# Calculated Young's modulus, density, longitudinal speed of sound and transverse speed of sound for crystals that contain hafnium

The table lists the Young's modulus, density, longitudinal speed of sound and transverse speed of sound of 7 crystals that contain hafnium, calculated with PBEsol in VASP.

| crystal | structure | Young's modulus (GPa) | density (g/cm³) | longitudinal speed of sound (km/s) | transverse speed of sound (km/s) |
|---|---|---|---|---|---|
| Hf2CN | P4/mmm | 500 | 13.52 | 6.40 | 3.929 |
| Hf2CoPd | Heusler | 97 | 13.22 | 4.02 | 1.617 |
| Hf2Ga | I4/mcm | 173 | 12.39 | 4.20 | 2.342 |
| HfVCN | P4/mmm | 463 | 10.16 | 7.24 | 4.315 |
| HfTeF2 | P4/mmm | 107 | 6.20 | 4.81 | 2.574 |
| HfSi4GeN8 | F-43m | 363 | 6.01 | 8.70 | 4.873 |
| HfSi5N8 | R-3m | 465 | 5.58 | 9.70 | 5.863 |

There is a general tendency for the longitudinal speed of sound to be lower where the density is higher. The tendency does not hold for Hf2CN and Hf2Ga. The density of Hf2CN, 13.52 g/cm³, is higher than that of Hf2Ga, 12.39 g/cm³, but its longitudinal speed of sound, 6.40 km/s, is higher than the 4.20 km/s of Hf2Ga. The density ranges from 5.58 g/cm³ for HfSi5N8 to 13.52 g/cm³ for Hf2CN.